The table below lists the distance to the site's neighbours, change in volume per atom and gap between filled and empty levels of 11 point defects in crystals that contain silicon, all calculated with HSE06 in the unnamed plane-wave code.

<table>
<tr><th>crystal</th><th>crystal structure</th><th>defect</th><th>mean distance to neighbours (Å)</th><th>change in volume (%)</th><th>gap between filled and empty levels (eV)</th></tr>
<tr><td>SiC</td><td>R3m</td><td>3.12% Ga</td><td>1.995</td><td>0.62</td><td>0.000</td></tr>
<tr><td>Si6Ge3Sn</td><td>Imm2</td><td>As-doped, cell of 30 atoms</td><td>2.457</td><td>0.18</td><td>0.000</td></tr>
<tr><td>Ag2HgSiTe2Se2</td><td>C2</td><td>Al-doped, cell of 32 atoms</td><td>2.599</td><td>-0.60</td><td>0.000</td></tr>
<tr><td>InCuSiSe4</td><td>I-4</td><td>B-doped, cell of 35 atoms</td><td>2.065</td><td>-1.55</td><td>0.000</td></tr>
<tr><td>Si</td><td>Cmcm</td><td>Fe-doped, cell of 36 atoms</td><td>2.278</td><td>-0.58</td><td>0.807</td></tr>
<tr><td>SiN2</td><td>Pa-3</td><td>Rh-doped, cell of 48 atoms</td><td>1.982</td><td>1.73</td><td>0.997</td></tr>
<tr><td>MgSiO3</td><td>C2/c</td><td>25% Sb</td><td>1.993</td><td>6.94</td><td>1.274</td></tr>
<tr><td>Si3N4</td><td>P6_3/m</td><td>8.33% Nb</td><td>1.959</td><td>3.79</td><td>1.603</td></tr>
<tr><td>Y2Si2O7</td><td>C2/m</td><td>Fe-doped, cell of 33 atoms</td><td>1.761</td><td>1.71</td><td>2.175</td></tr>
<tr><td>SiS2</td><td>I-42d</td><td>Sn-doped, cell of 48 atoms</td><td>2.397</td><td>1.84</td><td>3.947</td></tr>
<tr><td>SiO2</td><td>P3_221</td><td>Se-doped, cell of 27 atoms</td><td>2.237</td><td>6.44</td><td>5.511</td></tr>
</table>

Averaged over the 3 crystals that contain oxygen, the gap between filled and empty levels is 2.987 eV, while the remaining crystals average 0.919 eV. On the whole, the change in volume per atom is larger where the gap between filled and empty levels is larger, although the trend is not strict. An example of an exception is provided by Sn-doped SiS2 and MgSiO3 with 25% Sb. The gap between filled and empty levels is larger for Sn-doped SiS2 (3.947 eV) than for MgSiO3 with 25% Sb (1.274 eV), but the change in volume per atom is smaller for Sn-doped SiS2, at 1.84 % against 6.94 %.